The following data cover 16 crystals of space group Cmmm that contain tin. Their volume per atom and density were calculated with PBEsol, using VASP. Unlike the other values, the mean atomic mass is fixed by the formula and was not calculated.

| crystal | volume per atom (Å³) | density (g/cm³) | mean atomic mass (u) |
|---|---|---|---|
| Hf4Tl2Sn | 21.539 | 13.7 | 177.3 |
| FeIr2Sn3 | 18.869 | 11.7 | 132.7 |
| ZrSn2Pb3O9 | 13.797 | 8.8 | 72.9 |
| HfSnO4 | 12.307 | 8.1 | 60.2 |
| HfSiSn2O8 | 11.071 | 7.1 | 47.7 |
| Sn | 27.881 | 7.1 | 118.7 |
| Cd3SnSe4 | 23.255 | 6.9 | 96.5 |
| Sr3HfSn2O9 | 13.526 | 6.7 | 54.9 |
| Ba3Ti2SnO9 | 13.138 | 6.5 | 51.4 |
| Zn2SnO4 | 11.754 | 6.3 | 44.8 |
| Sr3ZrSn2O9 | 13.657 | 6.0 | 49.0 |
| Cd3SnS4 | 20.665 | 5.9 | 73.0 |
| SrZr2SnO6 | 13.730 | 5.9 | 48.5 |
| MoSnS4 | 20.791 | 4.6 | 57.1 |
| Al3Sn | 19.176 | 4.3 | 49.9 |
| Li7Sn2 | 17.184 | 3.1 | 31.8 |

The volume per atom ranges from 11.071 Å³ for HfSiSn2O8 to 27.881 Å³ for Sn. Crystals with a higher mean atomic mass tend to have a larger volume per atom as well. Compare HfSnO4 with Li7Sn2: the mean atomic mass is 60.2 u for HfSnO4 and 31.8 u for Li7Sn2, so higher for HfSnO4, whereas the volume per atom of HfSnO4, 12.307 Å³, is smaller than that of Li7Sn2, 17.184 Å³. The comparison of FeIr2Sn3 with MoSnS4 gives a further exception. The mean atomic mass is 132.7 u for FeIr2Sn3 and 57.1 u for MoSnS4, so FeIr2Sn3 has the higher mean atomic mass, yet its volume per atom of 18.869 Å³ is smaller than the value of 20.791 Å³ for MoSnS4. ZrSn2Pb3O9 and Cd3SnS4 have nearly the same mean atomic mass (72.9 u and 73.0 u) but clearly different volumes per atom (13.797 Å³ and 20.665 Å³).